Band gap and bulk modulus for a set of crystals that contain lutetium

The table lists band gap and bulk modulus for 15 crystals that contain lutetium, calculated with r2SCAN in the unnamed code. The mean atomic mass follows directly from the composition and is not a calculation result.

```
crystal,structure,band gap (eV),bulk modulus (GPa),mean atomic mass (u)
LuMg3,Cu3Au type,0.00,43.77,62
LuYCu2,Heusler,0.00,79.91,98
Lu2Ga8Cu,P4/mmm,0.00,80.48,88
LuSe,rock salt,0.00,93.23,127
Lu4Se3S,Pm-3m,0.00,97.12,121
NaLi2Lu3Rh3Sb3,Imm2,0.69,105.14,103
LuAu2,cubic Laves,0.00,125.42,190
Lu2O3,P-4m2,1.58,127.55,80
LuNi2,cubic Laves,0.00,143.41,97
Lu2VAsO8,I-4m2,3.83,150.92,50
Lu2O3,P-3m1,4.52,166.06,80
LuGaO3,P6_3cm,3.35,184.76,59
LuYB4C4,P4/m,0.00,187.61,36
LuB2C2,P4/mbm,0.00,192.61,44
LuGa2InO6,P-3m1,2.41,194.42,53
```

Where the bulk modulus is higher, the mean atomic mass is usually lower. Compared with LuMg3, LuAu2 has a higher bulk modulus (125.42 GPa against 43.77 GPa) but a higher mean atomic mass (190 u against 62 u), contrary to the tendency. The comparison of NaLi2Lu3Rh3Sb3 with Lu2Ga8Cu runs against the tendency too: bulk modulus is 105.14 GPa for NaLi2Lu3Rh3Sb3 and 80.48 GPa for Lu2Ga8Cu, so NaLi2Lu3Rh3Sb3 has the higher bulk modulus, but mean atomic mass is 103 u for NaLi2Lu3Rh3Sb3 and 88 u for Lu2Ga8Cu, which makes it higher for NaLi2Lu3Rh3Sb3.